# Calculation of longitudinal speed of sound, shear modulus, effective hole mass and transverse speed of sound for crystals of space group Immm

For 10 crystals of space group Immm, the longitudinal speed of sound, shear modulus, effective hole mass and transverse speed of sound were calculated with r2SCAN using the unnamed code, and the values are given below.

```json
[
  {"crystal": "Li2Ag2SO", "longitudinal speed of sound (km/s)": 3.7, "shear modulus (GPa)": 8.38, "hole mass (mₑ)": 0.875, "transverse speed of sound (km/s)": 1.367},
  {"crystal": "Mg2SnSe3", "longitudinal speed of sound (km/s)": 4.7, "shear modulus (GPa)": 34.17, "hole mass (mₑ)": 0.219, "transverse speed of sound (km/s)": 2.656},
  {"crystal": "Mg3Te2Se", "longitudinal speed of sound (km/s)": 4.7, "shear modulus (GPa)": 36.61, "hole mass (mₑ)": 0.512, "transverse speed of sound (km/s)": 2.814},
  {"crystal": "Mg2SnS3", "longitudinal speed of sound (km/s)": 5.8, "shear modulus (GPa)": 38.84, "hole mass (mₑ)": 0.239, "transverse speed of sound (km/s)": 3.285},
  {"crystal": "Y2AlN3", "longitudinal speed of sound (km/s)": 7.6, "shear modulus (GPa)": 96.76, "hole mass (mₑ)": 0.442, "transverse speed of sound (km/s)": 4.248},
  {"crystal": "Ti2GeSnO8", "longitudinal speed of sound (km/s)": 8.3, "shear modulus (GPa)": 114.43, "hole mass (mₑ)": 1.629, "transverse speed of sound (km/s)": 4.588},
  {"crystal": "AlIn2N3", "longitudinal speed of sound (km/s)": 7.1, "shear modulus (GPa)": 124.80, "hole mass (mₑ)": 0.541, "transverse speed of sound (km/s)": 4.122},
  {"crystal": "Sc4InN5", "longitudinal speed of sound (km/s)": 8.8, "shear modulus (GPa)": 146.25, "hole mass (mₑ)": 0.487, "transverse speed of sound (km/s)": 5.301},
  {"crystal": "Sc4GaN5", "longitudinal speed of sound (km/s)": 9.2, "shear modulus (GPa)": 146.66, "hole mass (mₑ)": 0.425, "transverse speed of sound (km/s)": 5.519},
  {"crystal": "Sc4AlN5", "longitudinal speed of sound (km/s)": 10.2, "shear modulus (GPa)": 164.90, "hole mass (mₑ)": 0.383, "transverse speed of sound (km/s)": 6.227}
]
```

The values show no evident connection between the longitudinal speed of sound and the effective hole mass. The effective hole mass is seen to rise at every step of the series Sc4AlN5 0.383 mₑ, Sc4GaN5 0.425 mₑ, Sc4InN5 0.487 mₑ, in which a single element is replaced by the next one down its group. The effective hole mass ranges from 0.219 mₑ for Mg2SnSe3 to 1.629 mₑ for Ti2GeSnO8. The 3 crystals that contain magnesium have a mean effective hole mass of 0.323 mₑ. For the others, the mean is 0.683 mₑ.